# A survey of formation energy, volume per atom and density in crystals that contain titanium

Here we compare 12 crystals that contain titanium in terms of their formation energy, volume per atom and density. The values were computed with PBE, using VASP. It should be kept in mind that the mean atomic mass follows from the formula alone and is not a computed result.

```
crystal     structure  mean atomic mass (u)  formation energy (eV/atom)  volume per atom (Å³)  density (g/cm³)
Ti2NbPt       Heusler                    96                     -0.5322                 16.05             9.92
Cs2TiWCl6       P-3m1                    71                     -1.3100                 28.27             4.17
Ti3Al2W3C4      P-3m1                    66                     -0.5140                 12.40             8.89
TiWC2           P-6m2                    64                     -0.3905                 12.06             8.80
Ti4PdSi         P-6m2                    54                     -0.4742                 15.86             5.69
TiAg2MoO6      P4/mmm                    46                     -1.6124                 11.99             6.31
HfTi5N6         P-6m2                    42                     -1.6210                  9.97             6.97
ZrTiN2           P3m1                    42                     -1.7016                 10.88             6.37
TiCo2PdSi8     P4/mmm                    41                     -0.3589                 14.56             4.72
TiAl4Co          R-3m                    36                     -0.0264                 17.15             3.46
ZrTiO4         P2_1/c                    34                     -3.2075                 11.84             4.75
Ti3NiO6            R3                    30                     -2.5245                 10.44             4.74
```

The volume per atom and the formation energy broadly go together: where the volume per atom is larger, the formation energy is usually higher as well. A counterexample is provided by Cs2TiWCl6 and TiWC2. With a volume per atom of 28.27 Å³, Cs2TiWCl6 lies above TiWC2 at 12.06 Å³, but its formation energy, at -1.3100 eV/atom, is lower than the -0.3905 eV/atom found for TiWC2.

The pair of ZrTiO4 and HfTi5N6 also runs against the trend. The volume per atom of ZrTiO4 is larger, at 11.84 Å³ compared with 9.97 Å³ for HfTi5N6, but its formation energy of -3.2075 eV/atom is lower than the -1.6210 eV/atom found for HfTi5N6. Although TiWC2 and ZrTiO4 share nearly the same volume per atom (12.06 Å³ versus 11.84 Å³), they differ clearly in formation energy, at -0.3905 eV/atom and -3.2075 eV/atom. One should expect the volumes from PBE to be slightly larger than measured ones. The densities are then slightly too low. Calculations of this kind do not tell us whether all of these crystals can be made, and some of them exist only on paper.